Crystals that contain thallium: density and volume per atom

I run PBE calculations in VASP for 10 crystals that contain thallium, and the table shows the resulting density and volume per atom. I include the mean atomic mass for comparison, but it comes straight from the formula, not from the calculations.

```
crystal            mean atomic mass (u)  density (g/cm³)  volume per atom (Å³)
MgTl2Se2 (P4/mmm)                 118.2             6.08                  32.3
TlI2 (I4/mmm)                     152.7             5.41                  46.9
Tl2Ge (Pn-3m)                     160.5             6.31                  42.2
Al3TlP4 (Cm)                       51.2             3.78                  22.5
YTl2 (fluorite)                   165.9             8.49                  32.5
BaTa2Tl3 (P6/mmm)                 185.4            11.48                  26.8
MgTl2O2 (I4/mmm)                   93.0             5.17                  29.9
Be6Tl (Pm-3m)                      36.9             3.30                  18.6
Tl2Re (rutile)                    198.3            12.39                  26.6
Tl3As2 (R-3c)                     152.6             8.09                  31.3
```

Of all the crystals here, Tl2Re comes out with the highest density (12.39 g/cm³), while Be6Tl has the lowest (3.30 g/cm³). As a rule, though not a strict one, a crystal with a higher density also has a higher mean atomic mass. Against this tendency, MgTl2Se2 has a higher density than TlI2 (6.08 g/cm³ against 5.41 g/cm³) and yet a lower mean atomic mass (118.2 u against 152.7 u). Although TlI2 has heavier atoms than MgTl2Se2, it is the less dense of the two. Its volume per atom is 46.9 Å³ compared with 32.3 Å³, and that outweighs the extra mass.